Table of crystals of space group Cm with their computed effective hole mass, volume per atom, band gap and effective electron mass

The table below lists 11 crystals of space group Cm with their effective hole mass, volume per atom, band gap and effective electron mass. All of these values come from r2SCAN+D4 calculations run in the unnamed plane-wave code.

```
crystal,hole mass (mₑ),volume per atom (Å³),band gap (eV),electron mass (mₑ)
In6TeSe2S3,0.299,29.375,0.961,0.151
GaIn2As2P,0.106,25.270,0.643,0.046
Al4SbAs3,0.306,24.188,1.558,0.247
Zn2AlAgSO3,2.436,13.671,1.021,0.238
Al5Ga3Sb4As4,0.224,26.246,0.389,0.202
In6Te2SeS3,0.300,30.386,0.838,0.147
AlIn3O6,1.492,12.013,1.843,0.231
Ba4Cu2Se3O3,0.313,23.431,0.372,0.549
AlGa2InO6,2.816,10.945,2.998,0.286
ZnGaCuS3,0.517,18.718,1.013,0.188
Al5Ga3As4P4,0.246,21.898,0.698,0.244
```

As a rough pattern, crystals with a larger band gap also tend to have a larger effective hole mass, though not every pair follows it. In6TeSe2S3 and Ba4Cu2Se3O3 go against the trend. In6TeSe2S3 has the larger band gap of the two (0.961 eV versus 0.372 eV), but its effective hole mass of 0.299 mₑ is smaller than the 0.313 mₑ we get for Ba4Cu2Se3O3.